## Minimum direct gap and volume per atom for a set of crystals of two elements

This table holds 10 crystals of two elements. The minimum direct gap and volume per atom shown for each were calculated with WC in Quantum ESPRESSO.

```
crystal     structure  minimum direct gap (eV)  volume per atom (Å³)
Li2O     antifluorite                    5.277                  8.06
MgSe        rock salt                    2.473                 20.33
P3N5             Imm2                    3.156                  9.40
Cs2O             R-3m                    1.470                 35.25
PbSe        rock salt                    0.159                 28.40
SiO2           P6_222                    5.817                 13.87
HgTe           P3_221                    0.564                 29.93
Si5Ge            P3m1                    1.367                 20.54
Na2S         P6_3/mmc                    1.666                 20.27
B6P              R-3m                    2.421                  8.70
```

Of all entries, SiO2 has the largest minimum direct gap, at 5.817 eV, and PbSe the smallest, at 0.159 eV. On the whole, volume per atom falls as minimum direct gap rises in this table, though not in every case. Not every pair fits. The volume per atom of Cs2O is larger than that of PbSe (35.25 Å³ against 28.40 Å³), although the minimum direct gap of Cs2O is larger (1.470 eV against 0.159 eV). I also find an exception in SiO2 and B6P. With a larger minimum direct gap than B6P (5.817 eV versus 2.421 eV), SiO2 still has a larger volume per atom, 13.87 Å³ versus 8.70 Å³.